Crystals of four elements, calculated bulk modulus and maximum zone-centre phonon frequency without LO shift

VASP calculations with PBEsol gave the bulk modulus and maximum zone-centre phonon frequency without LO shift of the 19 crystals of four elements set out in the table.

| crystal | bulk modulus (GPa) | max. phonon at Γ, no LO shift (cm⁻¹) |
|---|---|---|
| K2ZnCdBi2 (P-6m2) | 21.46 | 163.0 |
| KHfPBr2 (P-6m2) | 40.90 | 323.0 |
| SrMg2InSn (I4mm) | 41.22 | 236.8 |
| Mg2AlCuTe4 (I-42m) | 45.30 | 299.6 |
| CdHg3TeS3 (P3m1) | 53.36 | 274.4 |
| GaInSbP (Pmm2) | 57.53 | 299.3 |
| CaAgTeF (P4/nmm) | 60.08 | 268.5 |
| MgPbSeS (P-6m2) | 61.48 | 346.7 |
| BeAg2PbS4 (I-42m) | 65.70 | 564.5 |
| Ca3Ag3AsP2 (P-62m) | 75.45 | 270.1 |
| Al3Ga2As2P3 (Cm) | 79.95 | 431.7 |
| Li2YB2C (I4/mmm) | 82.26 | 1403.8 |
| Ba2NaBrO6 (Fm-3m) | 90.34 | 655.8 |
| ScAlIn2O6 (P4/mmm) | 165.24 | 827.5 |
| ZrHfGe2O8 (Cm) | 183.41 | 879.0 |
| Y3Sc2InN6 (P-3m1) | 183.59 | 586.1 |
| YSc2GaN4 (I4/mmm) | 194.90 | 517.5 |
| YNi2B2C (I4/mmm) | 199.09 | 1288.4 |
| Sc2AlGaN4 (P4/mmm) | 217.39 | 723.0 |

There is a general tendency in the table for a higher maximum zone-centre phonon frequency without LO shift to go with a higher bulk modulus, although it does not hold for every pair. KHfPBr2 goes against this: its maximum zone-centre phonon frequency without LO shift is higher than that of CaAgTeF (323.0 cm⁻¹ against 268.5 cm⁻¹), yet its bulk modulus is lower (40.90 GPa against 60.08 GPa). The maximum zone-centre phonon frequency without LO shift is highest for Li2YB2C (1403.8 cm⁻¹) and lowest for K2ZnCdBi2 (163.0 cm⁻¹).